For 12 crystals that contain beryllium, the table gives the volume per atom, formation energy and maximum zone-centre phonon frequency without LO shift as calculated in UPET at the PET-MAD-S 1.6 level. The column for mean atomic mass comes from the formula, not from the calculations.

```
crystal      structure  volume per atom (Å³)  mean atomic mass (u)  formation energy (eV/atom)  max. phonon at Γ, no LO shift (cm⁻¹)
BeCuAs        P6_3/mmc                 14.50                  49.2                        0.22                                584.77
Be3TlBi2P        P-6m2                 22.04                  97.2                        0.13                                613.12
BeSn2Pb2Te5       P4mm                 30.52                 129.9                       −0.04                                380.72
BeSiN2           P-6m2                  9.58                  16.3                       −0.26                               1063.78
Li2Be2SbAs       P-6m2                 17.73                  38.1                       −0.36                                633.88
Na2Be2SbAs       P-6m2                 20.93                  43.4                       −0.38                                604.31
K2Be2SbAs        P-6m2                 25.26                  48.8                       −0.43                                563.33
BeCd4Te5           R3m                 32.62                 109.7                       −0.51                                463.37
HfBeSi        P6_3/mmc                 13.91                  71.9                       −0.68                                738.41
Be2Cd3Se4S       I-4m2                 22.93                  70.3                       −0.79                                515.21
ZnBeSe2           P3m1                 19.96                  58.1                       −0.86                                510.99
BeCdSeS           Pmm2                 20.77                  58.1                       −0.87                                524.97
```

Crystals with a higher maximum zone-centre phonon frequency without LO shift mostly have a smaller volume per atom. Be3TlBi2P and ZnBeSe2 go against this tendency. Be3TlBi2P has the higher maximum zone-centre phonon frequency without LO shift (613.12 cm⁻¹ against 510.99 cm⁻¹), yet its volume per atom is larger: 22.04 Å³ against 19.96 Å³.